Using Quantum ESPRESSO at the PBEsol level, the volume per atom, density, effective electron mass and band gap were worked out for 11 crystals of space group Cmc2_1, as the table shows.

```
crystal,volume per atom (Å³),density (g/cm³),electron mass (mₑ),band gap (eV)
Li2AgI3,32.317,4.30,0.3,3.00
BaSrZnP2,25.872,4.52,0.3,0.55
Mg3Se2S,24.875,2.93,0.2,2.73
MgCd3O4,14.963,5.90,0.1,0.38
Na2GeO3,13.948,3.31,0.4,3.07
MgZnCd2O4,13.866,5.67,0.1,0.54
ScTaO4,12.617,6.36,2.1,3.45
La2Ti2O7,12.456,5.88,1.4,2.83
YAl2N3,12.378,4.13,0.6,2.18
Li2SnO3,11.925,4.19,0.4,2.13
MgZn3O4,11.804,5.00,0.2,1.29
```

Where the band gap was larger, the effective electron mass was usually larger too. Not every pair followed this tendency. Li2AgI3 had the larger band gap (3.00 eV against 2.18 eV for YAl2N3), yet its effective electron mass was smaller: 0.3 mₑ against 0.6 mₑ. Averaged over the 3 crystals that contain zinc, the band gap came to 0.79 eV. For the others it was 2.47 eV. The band gap ranged from 0.38 eV for MgCd3O4 to 3.45 eV for ScTaO4.